The table below lists the band gap and ionisation energy of 6 films that contain oxygen, calculated with vdW-DF-C09 in SIESTA 5.4.2.

| crystal | crystal structure | film | band gap (eV) | ionisation energy (eV) |
|---|---|---|---|---|
| LaYO3(010) | P2_1/m | 7.5 Å | 3.22 | 4.166 |
| MgZnO2(110) | P4/mmm | 8.6 Å | 1.44 | 4.592 |
| Lu2O3(0001) | P-3m1 | 11.4 Å | 3.58 | 6.493 |
| LaCuSeO(100) | P4/nmm | 4.0 Å | 1.33 | 4.349 |
| NaClO3(001) | P2_1/m | 18.7 Å | 4.58 | 6.612 |
| LaTaO4(010) | P2/c | 11.3 Å | 3.79 | 6.712 |

- Of all entries, LaTaO4(010) has the highest ionisation energy at 6.712 eV, while LaYO3(010) has the lowest at 4.166 eV.
- Crystals with a higher ionisation energy mostly have a larger band gap as well, though not in every case.
- One exception: MgZnO2(110) has the higher ionisation energy (4.592 eV against 4.166 eV for LaYO3(010)), yet its band gap (1.44 eV) is smaller than that of LaYO3(010) (3.22 eV).